This table holds effective hole mass and effective electron mass for 8 single layers. The values come from GLLB-SC calculations in GPAW. Before these calculations, each structure was relaxed with r2SCAN.

\begin{tabular}{lrr}
\hline
crystal & hole mass (mₑ) & electron mass (mₑ) \\
\hline
GaIn5Se6 & 6.0 & 0.199 \\
SnO & 1.2 & 0.521 \\
Pb2TeS & 0.3 & 0.281 \\
Ga4TeSe2S & 0.2 & 0.228 \\
BiSbTe2Se & 0.5 & 0.113 \\
In4TeSe2S & 0.3 & 0.222 \\
Al4TeSe2S & 0.3 & 0.498 \\
Ga2TeSe & 0.2 & 0.175 \\
\hline
\end{tabular}

Mean effective hole mass: 0.3 mₑ for the 4 crystals that contain sulfur, 2.0 mₑ for the rest. Effective hole mass and effective electron mass show no clear relation in this table.